# Results for crystals that contain oxygen: band gap and effective hole mass

Each row of the table is one of 9 crystals that contain oxygen, with its band gap and effective hole mass as obtained from PBE+D3(BJ) calculations in VASP. With PBE+D3(BJ), calculated band gaps tend to be smaller than the measured values.

| crystal | band gap (eV) | hole mass (mₑ) |
|---|---|---|
| MgSn3O4 (Cm) | 1.16 | 1.7 |
| LiGeH3O3 (Pna2_1) | 3.54 | 2.8 |
| Bi2SeO5 (Aem2) | 2.81 | 1.7 |
| AlGaO3 (R3c) | 3.80 | 1.5 |
| BiSb3Br4O4 (I4mm) | 1.56 | 0.9 |
| SnO2 (rutile) | 0.79 | 1.4 |
| Ta2BiPS4O4 (Cm) | 2.14 | 1.4 |
| Mg4H2O5 (P-3m1) | 4.47 | 1.1 |
| HfTi2GeO8 (Pmm2) | 2.29 | 2.3 |

At 4.47 eV, the band gap of Mg4H2O5 is the largest in this set, while SnO2 has the smallest band gap, 0.79 eV. In this table, the effective hole mass and the band gap show no clear relation to each other.